# Band gap and net spin moment per atom calculated for crystals that contain oxygen

The following table gathers 9 crystals that contain oxygen. For each of them, the band gap and net spin moment per atom were obtained by calculation with r2SCAN in the unnamed plane-wave code. A word of caution is in order: the calculations do not establish that each of these crystals can be made, and some of them exist only on paper.

| crystal | band gap (eV) | net moment per atom (μB) |
|---|---|---|
| Sc3GaCu2O8 (R-3m) | 0.00 | 0.14 |
| BaMnO3 (cubic perovskite) | 0.00 | 0.61 |
| NiO (R-3m) | 2.37 | 0.00 |
| Cu2Ag2TeO6 (C2/m) | 1.11 | 0.00 |
| Ba2AlOsO6 (Fm-3m) | 0.60 | 0.30 |
| Sr2TiRuO6 (Fm-3m) | 0.00 | 0.20 |
| CaCo2Si4O12 (C2) | 0.49 | 0.42 |
| La2MoO2 (I4/mmm) | 0.00 | 0.82 |
| Mg2VO3 (Immm) | 2.11 | 0.00 |

On the whole, the net spin moment per atom is smaller where the band gap is larger. This is a tendency, not a strict law. Exceptions exist, and CaCo2Si4O12 and Sc3GaCu2O8 provide one. Although CaCo2Si4O12 has the larger band gap of the two, 0.49 eV against 0.00 eV, its net spin moment per atom of 0.42 μB is larger than that of Sc3GaCu2O8, 0.14 μB.